For 9 crystals of space group I-4m2, the maximum zone-centre phonon frequency without LO shift, lattice thermal conductivity at 300 K and band gap were computed at the PBEsol level in the unnamed code and are listed here.

```
crystal      max. phonon at Γ, no LO shift (cm⁻¹)  lattice thermal conductivity at 300 K (W/(m K))  band gap (eV)
GaIn2N3                                    608.04                                            72.11            0.0
GaIn2As3                                   240.51                                            14.76            0.0
Ga3In2As5                                  260.04                                            15.12            0.0
GaIn2SbAs2                                 227.73                                             7.84            0.0
Ga3In2Sb5                                  213.53                                            10.05            0.0
Al2In3N5                                   684.18                                            54.47            0.5
Ga3In2P5                                   363.62                                            40.76            1.0
Mg2Zn2CdTe5                                292.79                                             5.39            1.3
Al3Ga2P5                                   471.90                                            35.81            1.5
```

In most cases, the crystals with the higher maximum zone-centre phonon frequency without LO shift also showed the higher lattice thermal conductivity at 300 K. Mg2Zn2CdTe5 and GaIn2As3 went against the tendency. The maximum zone-centre phonon frequency without LO shift was higher for Mg2Zn2CdTe5 (292.79 cm⁻¹) than for GaIn2As3 (240.51 cm⁻¹), while the lattice thermal conductivity at 300 K of Mg2Zn2CdTe5 (5.39 W/(m K)) was lower than that of GaIn2As3 (14.76 W/(m K)).